For this report I calculated the electronic permittivity and volume per atom of 18 crystals of space group P6_3/mmc, using PBEsol in Quantum ESPRESSO, and the results are gathered in the table below.

```
crystal,electronic relative permittivity,volume per atom (Å³)
CsCdBr3,3.6,33.70
Na2S,4.2,20.04
K2S,3.7,27.37
YAuO2,5.7,16.19
CsCaBr3,3.1,36.24
BaS,4.0,38.54
CsInO2,4.7,16.52
TiO2,3.2,24.15
AlCuO2,5.8,9.92
LiBC,12.0,7.52
AgBiO2,6.7,18.15
KBr,2.2,43.14
BaH2,5.4,16.20
AlInO3,4.0,10.88
Li3Sb,8.3,19.20
Cs2S,4.5,36.00
LaScO3,4.5,14.78
Sc2SO2,6.4,13.22
```

On the whole, crystals with a higher electronic permittivity have a smaller volume per atom, although the pattern is not perfect. Li3Sb goes against this. Its electronic permittivity is higher than that of AlInO3 (8.3 against 4.0), yet its volume per atom is larger (19.20 Å³ against 10.88 Å³).

A further exception is found with AgBiO2 and LaScO3. Here AgBiO2 has the higher electronic permittivity (6.7 against 4.5), yet its volume per atom is larger than that of LaScO3 (18.15 Å³ against 14.78 Å³). Of the crystals in the table, LiBC has the highest electronic permittivity (12.0) and KBr has the lowest electronic permittivity (2.2).